Computed mean nearest-neighbour distance and density for crystals that contain hafnium

Calculations with r2SCAN in GPAW 26.7.0 provided the mean nearest-neighbour distance and density of the 17 crystals that contain hafnium listed here. Unlike the other columns, the mean atomic mass requires no calculation beyond the formula.

| crystal | structure | mean nearest-neighbour distance (Å) | mean atomic mass (u) | density (g/cm³) |
|---|---|---|---|---|
| Hf2SnPbO6 | Amm2 | 2.072 | 78 | 9.03 |
| ZrHfO4 | P2_1 | 2.080 | 56 | 7.94 |
| HfTiMo2N2 | Pm | 2.113 | 74 | 9.69 |
| HfTiO4 | P4/mmm | 2.124 | 48 | 8.00 |
| Hf3N4 | C2/m | 2.150 | 84 | 10.67 |
| HfC | P6_3mc | 2.157 | 95 | 10.08 |
| HfTaVC2 | R3m | 2.161 | 87 | 11.50 |
| HfTa2MoC4 | Pmm2 | 2.216 | 86 | 12.63 |
| Hf2NbCN2 | P-3m1 | 2.259 | 82 | 11.68 |
| Hf2NbNiSi4 | Pm | 2.453 | 78 | 8.14 |
| HfCrFe2 | P4/mmm | 2.491 | 86 | 10.89 |
| HfTaSi3Ge | Cm | 2.552 | 86 | 8.93 |
| HfTiSiGe | Pm | 2.573 | 82 | 8.24 |
| HfTa2Si6 | C222 | 2.591 | 79 | 8.74 |
| Hf2Ni | I4/mcm | 2.686 | 139 | 12.93 |
| HfCd2 | cubic Laves | 2.956 | 134 | 10.84 |
| Hf2Cd | I4/mmm | 3.057 | 156 | 12.02 |

The highest density belongs to Hf2Ni (12.93 g/cm³). The lowest belongs to ZrHfO4 (7.94 g/cm³). In general, the density is higher where the mean atomic mass is higher. HfC does not follow this tendency: its mean atomic mass is higher than that of Hf2NbCN2 (95 u compared with 82 u), yet its density is lower (10.08 g/cm³ compared with 11.68 g/cm³). Although its atoms are heavier, HfC is less dense than Hf2NbCN2 because they take up more room, with a volume per atom of 15.7 Å³ against 11.6 Å³. Crystals that contain oxygen, 3 in this table, reach a mean density of 8.32 g/cm³. The remaining crystals have a mean of 10.50 g/cm³. With nearly equal mean atomic mass, 87 u for HfTaVC2 and 86 u for HfTaSi3Ge, the two crystals still differ clearly in density, 11.50 g/cm³ compared with 8.93 g/cm³.